The band gaps given here for 19 crystals that contain germanium were obtained by calculation, with PBE0 as the method and VASP 6.6.1 as the code. The structures used here were relaxed beforehand with PBEsol, a separate method from the one used for the properties. Unlike the other columns, the mean atomic mass comes from the formula of each crystal rather than from the calculations.

| crystal | band gap (eV) | mean atomic mass (u) |
|---|---|---|
| HfNiGe (half-Heusler) | 1.4 | 103.3 |
| Zr2NiPtGe2 (P-4m2) | 1.4 | 96.9 |
| Ge2TeSe (R3m) | 1.1 | 88.0 |
| Sr4GeBr4 (P-43m) | 1.3 | 82.5 |
| CoGe (P2_13) | 0.0 | 65.8 |
| SiGe3 (P3m1) | 1.4 | 61.5 |
| Ca4GeBr4 (P-43m) | 1.6 | 61.4 |
| Si3Ge2Sn (Imm2) | 1.6 | 58.0 |
| Si5GeSn2 (P1) | 1.4 | 56.3 |
| GeS2 (P3_221) | 3.6 | 45.6 |
| GeSnO4 (I4_1md) | 3.6 | 42.6 |
| ZrGeO4 (P2_1/c) | 5.4 | 38.0 |
| HfTiSiGeO8 (I-4m2) | 3.5 | 37.9 |
| GeO2 (I4_1/amd) | 5.0 | 34.9 |
| SiGe3O8 (Cmmm) | 5.0 | 31.2 |
| Si3Ge3N8 (R3) | 5.4 | 29.6 |
| Sc2SiGeO7 (Cm) | 7.3 | 27.5 |
| Si8GeSnC10 (Pm) | 2.8 | 26.8 |
| Si3GeO8 (Pmmm) | 6.8 | 23.7 |

Of the crystals in the table, Sc2SiGeO7 has the largest band gap, at 7.3 eV, and CoGe the smallest band gap, at 0.0 eV. Across the table, crystals with a larger band gap mostly have a lower mean atomic mass, although the link is not strict. The tendency does not hold for ZrGeO4 and Si8GeSnC10. Here the crystal with the larger band gap is ZrGeO4 (5.4 eV against 2.8 eV), but the mean atomic mass of ZrGeO4 (38.0 u) is higher than that of Si8GeSnC10 (26.8 u). The 7 crystals that contain oxygen have a mean band gap of 5.2 eV, while the remaining crystals average 1.9 eV. Some of these crystals exist only on paper, and calculations like these cannot show whether all of them can be made.